Table of density of states near the Fermi level and substitution energy for point defects in crystals that contain selenium

The table lists the density of states near the Fermi level and substitution energy of 9 point defects in crystals that contain selenium, calculated with r2SCAN+D3(BJ) in VASP.

```
crystal     crystal structure                      defect  DOS within 0.4 eV of the Fermi level (states/eV per atom)  substitution energy (eV)
GeSn2Se6                P-3m1  Nb-doped, cell of 36 atoms                                                        0.2                    -1.036
Hf2TeSeS2                P3m1  Zr-doped, cell of 24 atoms                                                        0.2                    -0.013
AuSe                     C2/m  Br-doped, cell of 24 atoms                                                        0.2                     0.295
Ta2Sn3Se10               C2/m  Bi-doped, cell of 30 atoms                                                        0.2                     0.691
NbWSe2S2                P-6m2   F-doped, cell of 24 atoms                                                        0.3                    -2.226
Zr3TiTe7Se               P3m1   P-doped, cell of 36 atoms                                                        0.3                     0.771
ReW2MoSe8                Pmm2  Cl-doped, cell of 24 atoms                                                        0.4                     0.941
NbWMo2Se8               P-6m2  Bi-doped, cell of 36 atoms                                                        0.4                     2.620
NbMoSe4                 P-6m2  Bi-doped, cell of 24 atoms                                                        0.6                     4.335
```

Substitution energy and density of states near the Fermi level tend to rise together in this table. Compare Br-doped AuSe with F-doped NbWSe2S2: substitution energy 0.295 eV against -2.226 eV, density of states near the Fermi level 0.2 states/eV per atom against 0.3 states/eV per atom. The substitution energy of Br-doped AuSe is higher, yet its density of states near the Fermi level is lower.